A table of change in volume per atom, distance to the site's neighbours and maximum gap near the Fermi level for tin-doped crystals

The table below lists the change in volume per atom, distance to the site's neighbours and maximum gap near the Fermi level of 13 tin-doped crystals, all calculated with r2SCAN in the unnamed code.

```
crystal      crystal structure                      defect  change in volume (%)  mean distance to neighbours (Å)  max. gap near the Fermi level (eV)
Mg2PN3                  Cmc2_1  Sn-doped, cell of 72 atoms                 2.412                             2.00                                3.94
V2O5                      C2/c  Sn-doped, cell of 42 atoms                 2.309                             2.01                                1.81
GeO2                  P4_2/mnm  Sn-doped, cell of 48 atoms                 1.829                             2.01                                2.40
AlAgO2                    R-3m  Sn-doped, cell of 28 atoms                 5.468                             2.05                                1.40
ScGaIn2O6                   R3  Sn-doped, cell of 40 atoms                 2.427                             2.08                                2.81
Al5HO8                  P6_3mc  Sn-doped, cell of 28 atoms                 7.248                             2.19                                3.32
GaBO3                     R-3c  Sn-doped, cell of 40 atoms                 4.211                             2.20                                3.25
Sc4In3N7                  C2/m  Sn-doped, cell of 28 atoms                -0.331                             2.23                                1.75
AlCuSe2                  I-42d  Sn-doped, cell of 32 atoms                 1.680                             2.59                                0.48
Al3In5As4P4                 Cm  Sn-doped, cell of 32 atoms                 0.503                             2.61                                0.97
In2HgS4               I4_1/amd  Sn-doped, cell of 28 atoms                 0.901                             2.65                                0.67
Zn2GaAgSe4               I-42m  Sn-doped, cell of 32 atoms                 2.479                             2.68                                0.87
Al3In4Sb7                   Cm  Sn-doped, cell of 42 atoms                -0.015                             2.76                                0.65
```

On the whole, crystals with a larger distance to the site's neighbours have a smaller maximum gap near the Fermi level, though not every pair follows this. Not every crystal fits, though. Sn-doped Al5HO8 has a larger distance to the site's neighbours than Sn-doped V2O5 (2.19 Å against 2.01 Å), yet a larger maximum gap near the Fermi level (3.32 eV against 1.81 eV). On average, the distance to the site's neighbours is 2.09 Å for the 6 crystals that contain oxygen and 2.50 Å for the rest. Of all the crystals in the table, Sn-doped Al3In4Sb7 has the largest distance to the site's neighbours at 2.76 Å, while Sn-doped Mg2PN3 has the smallest distance to the site's neighbours at 2.00 Å. Compare Sn-doped Mg2PN3 with Sn-doped GeO2: the distance to the site's neighbours is almost equal, 2.00 Å against 2.01 Å, while the maximum gap near the Fermi level is 3.94 eV against 2.40 eV.